# Crystals that contain phosphorus: formation energy, effective electron mass and band gap

Using VASP and PBEsol, I worked out the formation energy, effective electron mass and band gap of 17 crystals that contain phosphorus. The results are gathered in the table.

```
crystal     structure  formation energy (eV/atom)  electron mass (mₑ)  band gap (eV)
CrPO5            P4/n                      −2.016                2.69           1.09
CaIn2P2      P6_3/mmc                      −0.608                0.25           0.46
Ga3BP4            R3m                      −0.231                0.25           0.73
Rb2K2ZnP2         R3m                      −0.360                0.27           0.87
YAl3P3N            Cm                      −0.866                0.47           1.08
Al2AsPO8          I-4                      −2.376                0.70           4.62
MgInPO5        P2_1/c                      −2.277                0.46           2.86
LiPSe2             Cc                      −0.527                0.39           0.54
MgCdSn2P4         I-4                      −0.190                0.09           0.87
AlGa3P4         P-43m                      −0.445                0.32           1.48
P2O5             Fdd2                      −2.052                0.55           5.39
TaNbP2O10        P4mm                      −2.578                1.50           3.07
TiSnP2N6         Imm2                      −0.523                0.75           0.79
AlInSbP            Cm                      −0.154                0.13           0.46
Li4Zn4SbP3      P-43m                      −0.463                0.12           0.35
Ga5BP6             Cm                      −0.337                0.31           1.06
Al5Sb4P          Imm2                      −0.174                0.41           0.65
```

The effective electron masses range from 0.09 mₑ for MgCdSn2P4 up to 2.69 mₑ for CrPO5. I see a general tendency for the effective electron mass to be smaller when the formation energy is higher. It is a tendency, not a law. Al5Sb4P and Li4Zn4SbP3 break the pattern. With −0.174 eV/atom, Al5Sb4P has the higher formation energy (against −0.463 eV/atom for Li4Zn4SbP3), while its effective electron mass of 0.41 mₑ is larger than the 0.12 mₑ of Li4Zn4SbP3. I find CrPO5 and P2O5 close in formation energy (−2.016 eV/atom and −2.052 eV/atom) but well apart in effective electron mass (2.69 mₑ and 0.55 mₑ).

Keep in mind that calculations of this sort leave open whether all of these crystals can be made, and some exist only on paper.